Computed maximum shift of a host atom, defect formation energy and outward shift of the neighbours for tin vacancies

Using UPET at the PET-MAD-S 1.6 level, I obtained the maximum shift of a host atom, defect formation energy and outward shift of the neighbours of 8 tin vacancies, as listed below.

```
crystal    crystal structure                                      defect  max. shift of a host atom (Å)  defect formation energy (eV)  mean outward shift of neighbours (Å)
Zr6AlSn                 Pm-3                Sn vacancy, cell of 31 atoms                            0.0                          4.01                                   0.0
LiScSn          half-Heusler                Sn vacancy, cell of 23 atoms                            0.3                          3.42                                  -0.3
Pt2SnTe6               P-3m1                Sn vacancy, cell of 35 atoms                            0.4                          2.34                                  -0.1
SiGe6Sn                 P3m1                Sn vacancy, cell of 31 atoms                            0.5                          2.29                                  -0.4
MgAuSn          half-Heusler                Sn vacancy, cell of 23 atoms                            0.1                          1.87                                   0.1
Cu3Sn               P6_3/mmc                Sn vacancy, cell of 23 atoms                            0.1                          1.60                                  -0.1
SnP                rock salt                Sn vacancy, cell of 31 atoms                            0.1                          1.56                                   0.1
CuAg11Sn4               Fmm2  Sn vacancy (site 1 of 2), cell of 31 atoms                            0.1                          1.02                                  -0.1
```

The maximum shift of a host atom and the outward shift of the neighbours tend to move in opposite directions: where the maximum shift of a host atom is larger, the outward shift of the neighbours is mostly smaller. One counterexample is the Sn vacancy in MgAuSn compared with the Sn vacancy in Zr6AlSn. Its maximum shift of a host atom is larger (0.1 Å versus 0.0 Å), while its outward shift of the neighbours is larger (0.1 Å versus 0.0 Å).

For these neutral defects, the energies assume that atoms are exchanged with the pure elements.